# Point defects in crystals that contain oxygen: maximum atomic spin moment and gap between filled and empty levels

Calculated quantities: maximum atomic spin moment and gap between filled and empty levels. Set: 18 point defects in crystals that contain oxygen. Method: r2SCANh. Program: the unnamed code. The geometries are those obtained from an earlier relaxation with PBEsol.

| crystal | crystal structure | defect | max. spin moment of an atom (μB) | gap between filled and empty levels (eV) |
|---|---|---|---|---|
| Li2MnO3 | C2/m | O vacancy (site 2 of 2), cell of 35 atoms | 3.0 | 2.808 |
| CrBO3 | R-3c | Fe-doped, cell of 40 atoms | 4.0 | 2.752 |
| TaNbO5 | P2/m | N-doped, cell of 28 atoms | 0.6 | 2.558 |
| ScTaPb2O6 | Amm2 | Cu-doped, cell of 40 atoms | 0.7 | 2.363 |
| HfSiO4 | I4_1/amd | 25% Re | 1.4 | 2.048 |
| NaLiNb2O6 | R3 | N-doped, cell of 40 atoms | 0.6 | 1.913 |
| Zr3Ti2Pb5O15 | Cm | Ga-doped, cell of 25 atoms | 0.2 | 1.666 |
| AlPO4 | I-4 | Ge-doped, cell of 30 atoms | 0.2 | 1.625 |
| ZrTiO4 | Pmc2_1 | Ti interstitial, cell of 25 atoms | 0.7 | 0.824 |
| Na3VO4 | I-42m | Ti-doped, cell of 32 atoms | 0.2 | 0.810 |
| TiSiO4 | C2 | B-doped, cell of 36 atoms | 0.2 | 0.613 |
| GaIn3O6 | R3 | In vacancy (site 1 of 3), cell of 39 atoms | 0.6 | 0.525 |
| Mg3Zn2O5 | R-3m | Mg vacancy (site 2 of 2), cell of 39 atoms | 0.2 | 0.000 |
| HfTiO4 | F-43m | Ga-doped, cell of 24 atoms | 0.1 | 0.000 |
| Al3GaO6 | Cm | Zn-doped, cell of 30 atoms | 0.2 | 0.000 |
| ScAlBi2O6 | R3 | Al vacancy, cell of 39 atoms | 0.1 | 0.000 |
| MgZnO2 | R-3m | N-doped, cell of 28 atoms | 0.5 | 0.000 |
| Bi2SeO2 | I4/mmm | P-doped, cell of 25 atoms | 0.5 | 0.000 |

On the whole, maximum atomic spin moment follows gap between filled and empty levels. Entries with a larger gap between filled and empty levels mostly show a larger maximum atomic spin moment. Compare Ga-doped Zr3Ti2Pb5O15 (gap between filled and empty levels 1.666 eV, maximum atomic spin moment 0.2 μB) with the In vacancy in GaIn3O6 (gap between filled and empty levels 0.525 eV, maximum atomic spin moment 0.6 μB). Here the crystal with the larger gap between filled and empty levels has the smaller maximum atomic spin moment. Another exception occurs for Ge-doped AlPO4 relative to N-doped MgZnO2. Gap between filled and empty levels: 1.625 eV for Ge-doped AlPO4, 0.000 eV for N-doped MgZnO2, so the gap between filled and empty levels of Ge-doped AlPO4 is larger. Maximum atomic spin moment: 0.2 μB for Ge-doped AlPO4, 0.5 μB for N-doped MgZnO2, so the maximum atomic spin moment of Ge-doped AlPO4 is smaller.